The 10 crystals of space group P4mm in the table were treated with MACE-MPA-0 in MACE, and their formation energy, elastic constant C12 and transverse speed of sound are given as calculated.

| crystal | formation energy (eV/atom) | C12 (GPa) | transverse speed of sound (km/s) |
|---|---|---|---|
| TiIr3Ru3Mo | -0.313 | 211.9 | 3.31 |
| Co3NiPtRu5 | 0.172 | 151.9 | 3.30 |
| TiTaW2 | -0.018 | 143.2 | 2.23 |
| Al5Co2PtRu2 | -0.714 | 136.9 | 3.47 |
| Zr2ZnPt | -0.546 | 105.7 | 1.99 |
| Ti2Al3Co | -0.328 | 93.4 | 3.48 |
| TiAlCoAg | -0.287 | 87.6 | 2.79 |
| Mg2ZnCdO4 | -1.992 | 79.5 | 2.97 |
| Th2AsIO2 | -2.589 | 52.1 | 2.32 |
| CeCu2BiSe2O2 | -1.366 | 42.1 | 1.82 |

- Among these crystals, the elastic constant C12 is highest for TiIr3Ru3Mo (211.9 GPa) and lowest for CeCu2BiSe2O2 (42.1 GPa).
- Crystals with a higher formation energy tend to have a higher elastic constant C12 as well.
- The trend does not hold for TiAlCoAg relative to Al5Co2PtRu2. The formation energy is higher for TiAlCoAg (-0.287 eV/atom) than for Al5Co2PtRu2 (-0.714 eV/atom), while the elastic constant C12 is lower for TiAlCoAg (87.6 GPa) than for Al5Co2PtRu2 (136.9 GPa).
- Another counterexample concerns TiTaW2 and TiIr3Ru3Mo. Although TiTaW2 has the higher formation energy of the two (-0.018 eV/atom versus -0.313 eV/atom), its elastic constant C12 is lower (143.2 GPa versus 211.9 GPa).
- Averaged over the 3 crystals that contain ruthenium, the elastic constant C12 is 166.9 GPa, against 86.2 GPa for the rest.